### A table of Debye temperature and mean nearest-neighbour distance for crystals that contain niobium

We look at 11 crystals that contain niobium in this table. The columns hold the Debye temperature and mean nearest-neighbour distance. Every value was calculated with SevenNet using SevenNet-0.

| crystal | structure | elastic Debye temperature (K) | mean nearest-neighbour distance (Å) |
|---|---|---|---|
| Nb5Pt2Mo | P-4m2 | 258.8 | 2.652 |
| NbIr6Mo | P-6m2 | 273.1 | 2.724 |
| Nb3W3C2N4 | Cm | 322.1 | 2.158 |
| NbAlRu2 | P4/mmm | 323.6 | 2.670 |
| TiNbFe4 | F-43m | 371.0 | 2.524 |
| TaNbIn2O8 | P2 | 408.6 | 1.981 |
| Ti3NbSi8 | Amm2 | 429.3 | 2.513 |
| Ba3Nb2SnO9 | P-3m1 | 441.4 | 2.255 |
| Sr3Hf2NbO9 | P-3m1 | 451.9 | 2.227 |
| TiTaNbO6 | C2/m | 481.6 | 1.992 |
| Ti3Nb2N5 | R-3m | 592.4 | 2.156 |

In this set, NbIr6Mo has the largest mean nearest-neighbour distance: 2.724 Å. TaNbIn2O8 lies at the other end, with 1.981 Å. Now compare Debye temperature and mean nearest-neighbour distance. Crystals with a higher Debye temperature mostly have a smaller mean nearest-neighbour distance. This is a tendency, not a strict rule.

Here is a case that breaks the rule. Ti3NbSi8 has a Debye temperature of 429.3 K, Nb3W3C2N4 one of 322.1 K. So the Debye temperature is higher for Ti3NbSi8. Its mean nearest-neighbour distance is 2.513 Å, though, and that is larger than 2.158 Å for Nb3W3C2N4. A further case is Sr3Hf2NbO9 versus TaNbIn2O8. Sr3Hf2NbO9 has the higher Debye temperature, 451.9 K compared with 408.6 K. Even so, its mean nearest-neighbour distance is larger. It comes to 2.227 Å, while TaNbIn2O8 has 1.981 Å. Nb3W3C2N4 and NbAlRu2 have nearly equal Debye temperature, 322.1 K and 323.6 K. Yet for Nb3W3C2N4 the mean nearest-neighbour distance is 2.158 Å, and for NbAlRu2 it is 2.670 Å. Some of these crystals exist only on paper. Calculations like these do not settle whether they can be made.